## Table of density, formation energy and volume per atom for crystals that contain bismuth

The density, formation energy and volume per atom given here for 10 crystals that contain bismuth were calculated, with PBE+D3(BJ) as the method and VASP 6.6.1 as the code. Unlike the other columns, the mean atomic mass is simply worked out from the formula.

```
crystal             structure  density (g/cm³)  mean atomic mass (u)  formation energy (eV/atom)  volume per atom (Å³)
BiSbTe3                P2_1/m            7.258                   143                     −0.1756                32.648
Bi3SbTe4Se2                Pm            7.523                   142                     −0.2512                31.278
In2NiBi2                 I4mm            9.742                   141                      0.0360                24.079
Bi7AsS4                  P3m1            8.411                   139                     −0.1980                27.409
Bi2Sb4Te9                C2/m            7.061                   137                     −0.1599                32.192
BiSb3Te6                   Pm            6.932                   134                     −0.1489                32.096
YBiI6                      R3            5.266                   132                     −1.2702                41.758
InCuBi2Se5               P3m1            7.420                   110                     −0.3339                24.645
BiF3                     Pnma            8.164                    66                     −2.4907                13.525
AlBiO3       cubic perovskite            8.830                    57                     −2.1402                10.680
```

In most cases, the crystal with the larger volume per atom has the lower density. An example that does not fit is BiSbTe3, whose volume per atom (32.648 Å³) is larger than that of BiSb3Te6 (32.096 Å³), although its density (7.258 g/cm³) is higher than that of BiSb3Te6 (6.932 g/cm³). Although the atoms of BiSbTe3 take up more room than those of BiSb3Te6, their mean mass is 143 u compared with 134 u. Since density is mean atomic mass over volume per atom, this higher mass is what makes BiSbTe3 the denser crystal. At the top of the range in density sits In2NiBi2 with 9.742 g/cm³, and at the bottom YBiI6 with 5.266 g/cm³.